The following table holds calculated values of the volume per atom and density for 14 crystals that contain tungsten. The calculations were done with PBE in the unnamed plane-wave code. The column with the mean atomic mass is given by the formula alone and is not a calculated result.

| crystal | structure | volume per atom (Å³) | density (g/cm³) | mean atomic mass (u) |
|---|---|---|---|---|
| Ta5W3 | Cm | 17.37 | 17.40 | 182 |
| Ta4W | R-3m | 17.78 | 16.96 | 182 |
| TiW3 | P-6m2 | 16.56 | 15.02 | 150 |
| WC | P6_3mc | 12.14 | 13.39 | 98 |
| Ti2W3 | Fmmm | 16.46 | 13.05 | 129 |
| WSn | Fd-3m | 19.25 | 13.05 | 151 |
| InW4 | P6/mmm | 24.59 | 11.48 | 170 |
| WTe | zinc blende | 28.70 | 9.01 | 156 |
| RuWO4 | Cm | 11.15 | 8.66 | 58 |
| WS2 | P4/nmm | 16.29 | 8.43 | 83 |
| InW | zinc blende | 29.66 | 8.36 | 149 |
| Zr4W | P4/mmm | 22.59 | 8.07 | 110 |
| Ti4W | R-3m | 16.86 | 7.39 | 75 |
| Al3WB2 | Cm | 12.10 | 6.55 | 48 |

- The mean atomic mass and the volume per atom broadly rise together: the crystals with a higher mean atomic mass mostly have a larger volume per atom.
- Against this tendency, Ta5W3 has a higher mean atomic mass than InW (182 u against 149 u) and still a smaller volume per atom (17.37 Å³ against 29.66 Å³).
- Another case of this kind is given by TiW3 and Zr4W. The mean atomic mass of TiW3 is higher, at 150 u against 110 u, but the volume per atom of TiW3 is smaller, with 16.56 Å³ compared with 22.59 Å³ for Zr4W.
- The volume per atom ranges from 11.15 Å³ for RuWO4 to 29.66 Å³ for InW.

As is usual for PBE, the volumes are expected to be slightly larger than measured, and the densities accordingly slightly too low.